Computed mean nearest-neighbour distance, band gap and density of selected crystals of space group Pm

The calculations used HSE06 as implemented in the unnamed plane-wave code. They were carried out for 8 crystals of space group Pm. The table gives the resulting mean nearest-neighbour distance, band gap and density.

| crystal | mean nearest-neighbour distance (Å) | band gap (eV) | density (g/cm³) |
|---|---|---|---|
| HfTi2NiSi4 | 2.4012 | 0.0 | 6.091 |
| ZrHfTi2Si4 | 2.5219 | 0.0 | 6.233 |
| HfTi2WSi4 | 2.4806 | 0.0 | 7.947 |
| InCuSeS | 2.3988 | 0.9 | 5.193 |
| MgMnCu4Si2S8 | 2.2191 | 2.8 | 3.541 |
| Cu2SeC2SN2 | 1.4956 | 3.3 | 3.140 |
| Y7ScO12 | 2.2199 | 4.4 | 5.669 |
| Si5SnN8 | 1.7462 | 4.6 | 3.907 |

Sorted by mean nearest-neighbour distance, the table starts with Cu2SeC2SN2 at 1.4956 Å. It ends with ZrHfTi2Si4 at 2.5219 Å. The table shows a tendency. A higher density usually comes with a larger mean nearest-neighbour distance. Compare HfTi2WSi4 with ZrHfTi2Si4. HfTi2WSi4 has the higher density of the two, 7.947 g/cm³ against 6.233 g/cm³. Its mean nearest-neighbour distance is still smaller, 2.4806 Å against 2.5219 Å. This pair is an exception.

The results do not establish that all of these crystals can be made. Several may exist only on paper.